The band gap, effective hole mass and minimum optical phonon frequency below were calculated for 7 crystals of space group P-43m with r2SCAN, using the unnamed plane-wave code.

```
crystal   band gap (eV)  hole mass (mₑ)  min. optical phonon at Γ (cm⁻¹)
Al4SbAs3            1.1            0.24                               91
ZrSn3C4             2.1            0.73                              131
AlIn3P4             1.7            0.26                               70
SnC7                1.6            0.35                              311
Be4Se3O             2.1            0.47                              155
AlB3P4              1.2            0.28                              230
TaCu3Se4            1.8            0.65                               75
```

The 3 crystals that contain aluminium have a mean band gap of 1.3 eV. The others average 1.9 eV. A larger band gap tends to go with a larger effective hole mass. AlIn3P4 and SnC7 break the pattern. The band gap of AlIn3P4 is larger (1.7 eV against 1.6 eV), but its effective hole mass is smaller (0.26 mₑ against 0.35 mₑ).